We report here the longitudinal speed of sound, elastic constant C13, Poisson's ratio and lattice parameter c of 8 crystals of the NiAs type, as calculated at the PBEsol level in GPAW.

| crystal | longitudinal speed of sound (km/s) | C13 (GPa) | Poisson's ratio | c (Å) |
|---|---|---|---|---|
| NiBi | 3.759 | 85.00 | 0.3172 | 5.167 |
| ZrSe | 5.724 | 94.74 | 0.2421 | 7.362 |
| ScS | 7.415 | 81.71 | 0.2382 | 6.348 |
| NiSe | 4.803 | 101.63 | 0.3992 | 5.106 |
| ScTe | 4.515 | 67.66 | 0.2819 | 6.959 |
| NiSb | 4.802 | 91.08 | 0.3097 | 5.072 |
| AuSn | 3.243 | 66.62 | 0.3808 | 5.573 |
| HfSe | 4.797 | 95.46 | 0.2303 | 7.404 |

A higher Poisson's ratio is, on the whole, accompanied by a smaller lattice parameter c. The comparison of AuSn with NiSb runs counter to this trend. Although AuSn has the higher Poisson's ratio of the two (0.3808 against 0.3097), its lattice parameter c is larger (5.573 Å against 5.072 Å).